Here we compare 8 germanium vacancies in crystals that contain nitrogen by their maximum shift of a host atom, maximum gap near the Fermi level and defect formation energy. The values are not measured but calculated, with PBEsol in GPAW.

| crystal | crystal structure | defect | max. shift of a host atom (Å) | max. gap near the Fermi level (eV) | defect formation energy (eV) |
|---|---|---|---|---|---|
| SiGe3N4O2 | P1 | Ge vacancy (site 1 of 3), cell of 29 atoms | 0.21 | 2.10 | 10.2 |
| Ge3N4 | P31c | Ge vacancy (site 1 of 2), cell of 27 atoms | 0.55 | 1.06 | 9.2 |
| SiGe3Sn2N8 | Pm | Ge vacancy (site 3 of 3), cell of 27 atoms | 0.52 | 0.21 | 9.2 |
| Si2GeN4 | Cc | Ge vacancy, cell of 27 atoms | 0.11 | 2.67 | 8.6 |
| Si2Ge3SnN8 | C2 | Ge vacancy (site 1 of 2), cell of 27 atoms | 0.48 | 1.14 | 8.4 |
| Ge2SiN4 | Imma | Ge vacancy (4-fold site), cell of 27 atoms | 0.41 | 1.80 | 7.8 |
| Ge3Sn3N8 | Imm2 | Ge vacancy (6-fold site), cell of 27 atoms | 0.85 | 0.81 | 5.9 |
| HfSiGe4N8 | C2/m | Ge vacancy (6-fold site), cell of 27 atoms | 0.83 | 1.23 | 4.4 |

- Crystals with a larger maximum gap near the Fermi level mostly have a smaller maximum shift of a host atom.
- An exception is the Ge vacancy in HfSiGe4N8: its maximum gap near the Fermi level is larger than that of the Ge vacancy in SiGe3Sn2N8 (1.23 eV against 0.21 eV), yet its maximum shift of a host atom is larger (0.83 Å against 0.52 Å).
- Looking down the column for maximum shift of a host atom, we find the largest value for the Ge vacancy in Ge3Sn3N8 (0.85 Å) and the smallest for the Ge vacancy in Si2GeN4 (0.11 Å).

All defects considered here are neutral. Their energies are given for atoms exchanged with the pure elements.